For this numerical experiment the maximum gap near the Fermi level and maximum atomic spin moment of 11 nitrogen-doped crystals were calculated with PBE, using CP2K, and the results are collected in the following table. Before these calculations, the crystal structures had been relaxed with PBEsol.

| crystal | crystal structure | defect | max. gap near the Fermi level (eV) | max. spin moment of an atom (μB) |
|---|---|---|---|---|
| ScInCu2O4 | C2/m | N-doped, −0.75% biaxial strain in the (001) plane, cell of 32 atoms | 1.00 | 0.21 |
| Ga3PO7 | R3m | N-doped, cell of 33 atoms | 2.86 | 0.55 |
| Ta2O5 | Pbam | N-doped, cell of 28 atoms | 1.38 | 0.80 |
| La2O3 | P-3m1 | N-doped, −1% biaxial strain in the (0001) plane, cell of 30 atoms | 2.48 | 0.87 |
| ZrHfO4 | Pc | N-doped, cell of 24 atoms | 2.42 | 0.84 |
| Ba2SiO4 | Pnma | N-doped, cell of 28 atoms | 3.20 | 0.89 |
| TiO2 | P4_2/mnm | N-doped, cell of 24 atoms | 1.04 | 0.80 |
| BaSrTi2O6 | Amm2 | N-doped, cell of 30 atoms | 0.83 | 0.80 |
| ZrSi3O8 | C2 | N-doped, cell of 24 atoms | 3.52 | 0.91 |
| Si3GeO8 | Cmmm | N-doped, cell of 48 atoms | 2.84 | 0.91 |
| VZn2AsO7 | Cm | N-doped, cell of 33 atoms | 1.39 | 0.84 |

The calculated maximum gap near the Fermi level reaches its largest value for N-doped ZrSi3O8, namely 3.52 eV, and its smallest for N-doped BaSrTi2O6, namely 0.83 eV. Crystals with a larger maximum gap near the Fermi level tend to have a larger maximum atomic spin moment as well, although the trend is not strict.

Not all crystals follow the trend, as N-doped Ga3PO7 and N-doped VZn2AsO7 show. The maximum gap near the Fermi level is larger for N-doped Ga3PO7 (2.86 eV versus 1.39 eV), but the maximum atomic spin moment of N-doped Ga3PO7, 0.55 μB, is smaller than that of N-doped VZn2AsO7, 0.84 μB. N-doped Ga3PO7 and N-doped Si3GeO8 have nearly the same maximum gap near the Fermi level, 2.86 eV and 2.84 eV, but clearly different values of maximum atomic spin moment, namely 0.55 μB and 0.91 μB.